The band gap on the k-point mesh, net spin moment per atom and formation energy of 14 crystals of three elements have been calculated with PBE+U, using VASP. The results are collected in the following table. Zero stands for any gap under 0.1 eV.

| crystal | structure | gap on the k-point mesh (eV) | net moment per atom (μB) | formation energy (eV/atom) |
|---|---|---|---|---|
| SrCr2F8 | C2/m | 2.7 | 0.00 | −3.14 |
| MnIr2F12 | I-42d | 0.0 | 0.07 | −2.06 |
| Rb4NiO3 | P-1 | 1.4 | 0.25 | −1.23 |
| V3SiO8 | I222 | 1.0 | 0.25 | −2.48 |
| K3V2F9 | P-62c | 2.2 | 0.29 | −3.18 |
| Cr2Cd4O7 | P6_3/mmc | 0.0 | 0.46 | −1.58 |
| V3NO7 | R3m | 1.2 | 0.55 | −1.84 |
| LiCr3O6 | P2 | 0.6 | 0.70 | −2.10 |
| Gd3Pd20P6 | Fm-3m | 0.0 | 0.74 | −0.72 |
| La3Eu3Al22 | Cm | 0.0 | 0.75 | −0.32 |
| GdFe10Si2 | Immm | 0.0 | 1.02 | −0.23 |
| Gd2Pt2O7 | Fd-3m | 1.1 | 1.27 | −2.41 |
| EuGe2P2 | P4_2mc | 0.0 | 1.40 | −0.47 |
| Gd4MgRh | F-43m | 0.0 | 5.03 | −0.34 |

For GdFe10Si2 a formation energy of −0.23 eV/atom was obtained, the highest in the set, and for K3V2F9 one of −3.18 eV/atom, the lowest. Where the band gap on the k-point mesh is larger, the formation energy is mostly lower. Against the trend, a larger band gap on the k-point mesh is found for Rb4NiO3 than for LiCr3O6 (1.4 eV and 0.6 eV), whereas the formation energy of Rb4NiO3 is higher: −1.23 eV/atom, compared with −2.10 eV/atom. A mean formation energy of −2.79 eV/atom is found for the 3 crystals that contain fluorine, compared with −1.25 eV/atom for the rest.